**Calculated mean nearest-neighbour distance and formation energy across crystals that contain titanium**

The table below collects the calculated mean nearest-neighbour distance and formation energy of 12 crystals that contain titanium, obtained with PBE in VASP 6.6.1.

```
crystal      structure  mean nearest-neighbour distance (Å)  formation energy (eV/atom)
TiWO5               Cc                               1.8210                       -2.47
LuYTi2O6        P4/mmm                               2.0899                       -2.92
Ti2FeMo           P2/m                               2.5624                       -0.06
TiAl2Co4W       P4/mmm                               2.5384                       -0.34
Hf2Ti3O10         R-3m                               2.0813                       -3.04
ZrHf2TiO8          P-1                               2.0295                       -3.37
TiAg2WS6            R3                               2.3270                       -0.43
TiMoSeS           P3m1                               2.4886                       -0.70
Ti3InO6             R3                               2.0223                       -2.48
HfTi3Si2Ge2       Pmm2                               2.6433                       -0.45
Ti2AlBi           Pmma                               2.8770                       -0.07
Ti2CoNiSi2      Pmn2_1                               2.3907                       -0.82
```

The formation energy ranges from -3.37 eV/atom for ZrHf2TiO8 to -0.06 eV/atom for Ti2FeMo. A larger mean nearest-neighbour distance is, for the most part, accompanied by a higher formation energy.

For Hf2Ti3O10, the mean nearest-neighbour distance of 2.0813 Å exceeds the 1.8210 Å of TiWO5, yet its formation energy is lower, -3.04 eV/atom against -2.47 eV/atom, contrary to the trend. In the comparison of TiMoSeS with TiAg2WS6, the tendency is also broken. Here TiMoSeS shows the larger mean nearest-neighbour distance, 2.4886 Å as opposed to 2.3270 Å, but a formation energy of -0.70 eV/atom that is lower than the -0.43 eV/atom of TiAg2WS6. The 5 crystals that contain oxygen have a mean formation energy of -2.86 eV/atom, the others one of -0.41 eV/atom.